Calculations with MACE-MPA-0+D3(BJ) in MACE gave the mean nearest-neighbour distance and formation energy of 17 crystals of space group F-43m shown in the table.

```json
[
  {"crystal": "Cu8Se3O", "mean nearest-neighbour distance (Å)": 2.062, "formation energy (eV/atom)": 0.17},
  {"crystal": "TiMnIrGe", "mean nearest-neighbour distance (Å)": 2.594, "formation energy (eV/atom)": -0.54},
  {"crystal": "HgSO4", "mean nearest-neighbour distance (Å)": 1.599, "formation energy (eV/atom)": -1.05},
  {"crystal": "ZnSO4", "mean nearest-neighbour distance (Å)": 1.550, "formation energy (eV/atom)": -1.53},
  {"crystal": "Zn4SiSnO8", "mean nearest-neighbour distance (Å)": 1.894, "formation energy (eV/atom)": -1.85},
  {"crystal": "MgZnIn4O8", "mean nearest-neighbour distance (Å)": 2.077, "formation energy (eV/atom)": -1.91},
  {"crystal": "TaPbSbO6", "mean nearest-neighbour distance (Å)": 2.077, "formation energy (eV/atom)": -2.10},
  {"crystal": "MgZnGa4O8", "mean nearest-neighbour distance (Å)": 1.989, "formation energy (eV/atom)": -2.19},
  {"crystal": "BaSrZrPdO6", "mean nearest-neighbour distance (Å)": 2.194, "formation energy (eV/atom)": -2.53},
  {"crystal": "BaTaSbO6", "mean nearest-neighbour distance (Å)": 2.091, "formation energy (eV/atom)": -2.54},
  {"crystal": "NaHfTiBiO6", "mean nearest-neighbour distance (Å)": 2.124, "formation energy (eV/atom)": -2.65},
  {"crystal": "BaLiTiNbO6", "mean nearest-neighbour distance (Å)": 2.149, "formation energy (eV/atom)": -2.90},
  {"crystal": "MgAl4CdO8", "mean nearest-neighbour distance (Å)": 1.943, "formation energy (eV/atom)": -2.91},
  {"crystal": "BaNaTiNbO6", "mean nearest-neighbour distance (Å)": 2.154, "formation energy (eV/atom)": -2.95},
  {"crystal": "MgZnAl4O8", "mean nearest-neighbour distance (Å)": 1.927, "formation energy (eV/atom)": -3.03},
  {"crystal": "Sc4ZnCdO8", "mean nearest-neighbour distance (Å)": 2.082, "formation energy (eV/atom)": -3.07},
  {"crystal": "MgSc4ZnO8", "mean nearest-neighbour distance (Å)": 2.053, "formation energy (eV/atom)": -3.31}
]
```

Formation energy ranges from -3.31 eV/atom for MgSc4ZnO8 to 0.17 eV/atom for Cu8Se3O. The values of formation energy give no clear indication of mean nearest-neighbour distance here. The series MgZnAl4O8 -3.03 eV/atom, MgZnGa4O8 -2.19 eV/atom, MgZnIn4O8 -1.91 eV/atom differs in a single element, taken from successive rows of one group. Formation energy increases throughout.